# Calculated surface energy and work function for films with (0001) faces

Here are calculated surface energy and work function for 9 films with (0001) faces. The calculations were done with r2SCAN in VASP 6.6.1.

| crystal | crystal structure | film | surface energy (J/m²) | work function (eV) |
|---|---|---|---|---|
| Ru(0001) | hcp | 12.9 Å | 2.775 | 5.0 |
| InNi3(0001) | P6_3/mmc | 6.2 Å | 1.575 | 4.7 |
| AlGa8Ni6(0001) | R-3 | 9.7 Å | 1.588 | 4.5 |
| WSi2(0001) | P6_222 | 4.4 Å | 2.204 | 4.4 |
| MoSi2(0001) | P6_222 | 8.8 Å | 2.135 | 4.1 |
| LiHg3(0001) | P6_3/mmc | 9.6 Å | 0.459 | 3.9 |
| Mg3Sn(0001) | P6_3/mmc | 12.9 Å | 0.541 | 3.6 |
| LuAl3(0001) | P6_3/mmc | 4.6 Å | 1.278 | 3.6 |
| Ba2Sr7(0001) | P-3m1 | 12.3 Å | 0.441 | 2.5 |

Surface energy ranges from 0.441 J/m² for Ba2Sr7(0001) up to 2.775 J/m² for Ru(0001). As a rule, the larger the work function, the higher the surface energy, although the trend is not strict. One exception is InNi3(0001): its work function is larger than that of WSi2(0001) (4.7 eV against 4.4 eV), yet its surface energy is lower (1.575 J/m² against 2.204 J/m²).